### The effective electron mass and minimum direct gap of crystals of space group P4/mmm

The following table holds results for 11 crystals of space group P4/mmm, namely their effective electron mass and minimum direct gap. These were computed with PBEsol in VASP.

```
crystal     electron mass (mₑ)  minimum direct gap (eV)
BaZr2PbO6                0.911                      3.4
LuGa2BiO6                0.320                      2.4
CsN3                     0.542                      3.9
BaNa4S2Cl2               0.361                      2.4
LuPb2SbO6                0.380                      0.3
Ba3Ti2SnO9               0.617                      2.0
Li2ClF                   0.534                      6.4
Sc2ZrPbO6                0.421                      1.1
KYHf2O6                  0.505                      3.3
Cs3I2Br                  0.284                      3.9
LaTa2AgO7                0.593                      1.8
```

Looking at the minimum direct gap column, Li2ClF comes out on top with 6.4 eV and LuPb2SbO6 at the bottom with 0.3 eV. Knowing the effective electron mass of a crystal in this set says little about its minimum direct gap. Among the crystals, 7 contain oxygen. Their mean minimum direct gap is 2.0 eV, compared with 4.2 eV for the remaining ones. Although CsN3 and Li2ClF are close in effective electron mass (0.542 mₑ and 0.534 mₑ), their minimum direct gap is clearly not the same, at 3.9 eV for CsN3 and 6.4 eV for Li2ClF.

The calculations describe the crystals as given, but they do not establish that all of them can be made. Some have so far existed only on paper.